For 13 crystals that contain oxygen, we compute the volume per atom and band gap with PBE, using SIESTA, and collect the results in the table below.

\begin{tabular}{lrrr}
\hline
crystal & structure & volume per atom (Å³) & band gap (eV) \\
\hline
NiO & zinc blende & 11.267 & 0.000 \\
CdTiO3 & R32 & 12.253 & 1.865 \\
Co2PdPbO4 & P2/m & 11.960 & 0.000 \\
AlAuO2 & P3m1 & 13.401 & 0.000 \\
TiVO4 & P-42\_1m & 10.336 & 0.000 \\
NbBO4 & I4\_1/amd & 9.095 & 2.503 \\
ZrO2 & P2\_1/c & 12.091 & 3.540 \\
NbRuO4 & Cmmm & 11.435 & 0.000 \\
BaSr2Ta3O9 & P4/mmm & 13.574 & 0.000 \\
GeSn3O8 & Immm & 12.169 & 0.162 \\
La2ScTiO6 & Fm-3m & 12.920 & 0.000 \\
CaNbCrPbO6 & F-43m & 12.432 & 0.696 \\
CsLiH2O2 & Pm & 15.884 & 3.026 \\
\hline
\end{tabular}

In this table, the band gap and the volume per atom show no clear relation. The largest volume per atom we find is that of CsLiH2O2, 15.884 Å³, and the smallest volume per atom is that of NbBO4, 9.095 Å³.